# A table of transverse speed of sound, longitudinal speed of sound, Poisson's ratio and shear modulus for crystals that contain sulfur

We start with 12 crystals that contain sulfur. Their transverse speed of sound, longitudinal speed of sound, Poisson's ratio and shear modulus were calculated with PET-OMat-S in UPET, and the table shows the results.

| crystal | structure | transverse speed of sound (km/s) | longitudinal speed of sound (km/s) | Poisson's ratio | shear modulus (GPa) |
|---|---|---|---|---|---|
| MoCS | Cmc2_1 | 4.5 | 7.77 | 0.2450 | 133.6 |
| Fe2SbAsS2 | P2_1 | 3.8 | 6.51 | 0.2413 | 95.5 |
| CoHS2 | Cmcm | 3.1 | 6.21 | 0.3371 | 34.8 |
| BeCdSeS | Cm | 2.5 | 4.65 | 0.3003 | 28.0 |
| MgSnPbS3 | P3m1 | 2.3 | 4.25 | 0.2874 | 28.6 |
| ZnCdSeS | Pmm2 | 2.2 | 4.18 | 0.3182 | 22.5 |
| In8Ge2Sb4SeS | Amm2 | 1.9 | 3.51 | 0.3009 | 18.2 |
| Cd4Hg2Se3S3 | P3m1 | 1.6 | 3.42 | 0.3528 | 15.4 |
| CdHgSeS | I-4m2 | 1.6 | 3.30 | 0.3490 | 15.6 |
| Hf4Te3S5 | Cm | 1.9 | 3.25 | 0.2420 | 23.8 |
| Hg4TeSeS2 | Amm2 | 1.3 | 2.85 | 0.3569 | 13.3 |
| AlGaInTe2S2 | Pm | 1.4 | 2.79 | 0.3244 | 9.0 |

A higher shear modulus and a lower Poisson's ratio tend to go together in these crystals, even if not every crystal fits the pattern. One exception is worth pointing out: CoHS2 has a higher shear modulus than In8Ge2Sb4SeS (34.8 GPa against 18.2 GPa), but its Poisson's ratio is higher, 0.3371 compared with 0.3009. We see a further exception when MgSnPbS3 is compared with Hf4Te3S5. Here MgSnPbS3 has the higher shear modulus, 28.6 GPa against 23.8 GPa for Hf4Te3S5. Its Poisson's ratio, however, is higher: 0.2874 for MgSnPbS3 and 0.2420 for Hf4Te3S5.